Here you will find 11 sheets that contain selenium together with their electron affinity, ionisation energy and band gap. Every value comes from an HSEsol calculation run in VASP 6.6.1. Before these calculations, the crystal structures had been relaxed with PBE+D3(BJ).

| crystal | form | electron affinity (eV) | ionisation energy (eV) | band gap (eV) |
|---|---|---|---|---|
| Sb2Se3 | 2 layers | 4.212 | 5.399 | 1.187 |
| MoSe2 | 2 layers | 3.928 | 5.541 | 1.613 |
| GaSe | turned 180°, Se over a hollow | 3.728 | 5.947 | 2.219 |
| ZrSe2 | 3 layers | 5.185 | 6.006 | 0.822 |
| ZrHfSe4 | 2 layers | 5.098 | 5.998 | 0.901 |
| InSe | 3 layers | 4.535 | 5.958 | 1.423 |
| As2Se3 | single layer | 3.611 | 5.817 | 2.207 |
| PtSe2 | turned 180°, Se over Se | 4.519 | 5.923 | 1.403 |
| HfSeS | 2 layers | 5.024 | 6.329 | 1.305 |
| SnSe2 | single layer | 5.157 | 6.545 | 1.388 |
| WSe2 | single layer | 3.369 | 5.582 | 2.213 |

At the upper end of the band gap range is GaSe, with 2.219 eV. At the lower end is ZrSe2, with 0.822 eV. As a rule of thumb for this set, the larger the band gap, the smaller the electron affinity, with some exceptions. One exception is InSe. Its band gap is larger than that of Sb2Se3 (1.423 eV against 1.187 eV), yet its electron affinity is larger (4.535 eV against 4.212 eV).